# Values of band gaps in crystals that contain aluminium

For 9 crystals that contain aluminium, the table reports the band gaps as calculated with RPBE in Quantum ESPRESSO. Before these calculations, a relaxation with r2SCAN fixed the crystal structures. The formula of each crystal fixes its mean atomic mass, so this column is not a calculated result.

| crystal | structure | mean atomic mass (u) | band gap (eV) |
|---|---|---|---|
| Al2O3 | R-3c | 20 | 6.403 |
| Sc2AlInSi4O14 | C2 | 26 | 4.137 |
| AlInO3 | R3c | 38 | 2.630 |
| Al8In2Sb5P5 | Cm | 60 | 0.584 |
| ScAl2InAs4 | P4/mmm | 64 | 0.000 |
| Al3Ga3SbAs5 | Cm | 66 | 0.641 |
| YAl2InAs4 | P4/mmm | 70 | 0.000 |
| AlGa2In2SbAs4 | Cm | 82 | 0.259 |
| Al2In4Sb3As3 | C2 | 92 | 0.233 |

Averaged over the 3 crystals that contain oxygen, the band gap is 4.390 eV. The remaining crystals average 0.286 eV. A higher mean atomic mass generally goes along with a smaller band gap in this table, although the trend is not strict. AlGa2In2SbAs4 runs against this trend. Its mean atomic mass is higher than that of ScAl2InAs4 (82 u against 64 u), yet its band gap is larger (0.259 eV against 0.000 eV).